# Calculated Fermi velocity and density of states near the Fermi level of crystals of space group P3m1

The Fermi velocity and density of states near the Fermi level given here for 11 crystals of space group P3m1 were obtained by calculation, with LDA as the method and SIESTA as the code. These calculations start from structures relaxed in a preceding step with PBE. Unlike the other columns, the mean atomic mass comes from the formula of each crystal rather than from the calculations.

```
crystal  mean atomic mass (u)  mean Fermi velocity (×10⁵ m/s)  DOS within 0.2 eV of the Fermi level (states/eV per atom)
TaWN2                   98.20                             2.7                                                      0.757
NiIrRu2                113.26                             3.9                                                      1.049
NiPtRu2                113.98                             3.0                                                      1.363
TiWCN                   64.43                             2.3                                                      0.584
TaNbN2                  75.47                             3.2                                                      0.255
FeCoNi                  57.82                             2.4                                                      1.295
NiCuRu                  74.44                             3.0                                                      1.200
TaVN2                   64.98                             2.6                                                      0.460
TiMoN2                  42.96                             2.5                                                      0.440
FeNiPt                 103.21                             3.9                                                      0.911
TiWN                    81.90                             5.3                                                      0.422
```

The highest Fermi velocity in this set belongs to TiWN (5.3 ×10⁵ m/s), and the lowest Fermi velocity belongs to TiWCN (2.3 ×10⁵ m/s). Across the table, crystals with a higher mean atomic mass mostly have a higher Fermi velocity as well, although the link is not strict. One exception is NiPtRu2 compared with TiWN. Although the mean atomic mass of NiPtRu2 is higher, at 113.98 u against 81.90 u, its Fermi velocity of 3.0 ×10⁵ m/s is lower than the 5.3 ×10⁵ m/s of TiWN.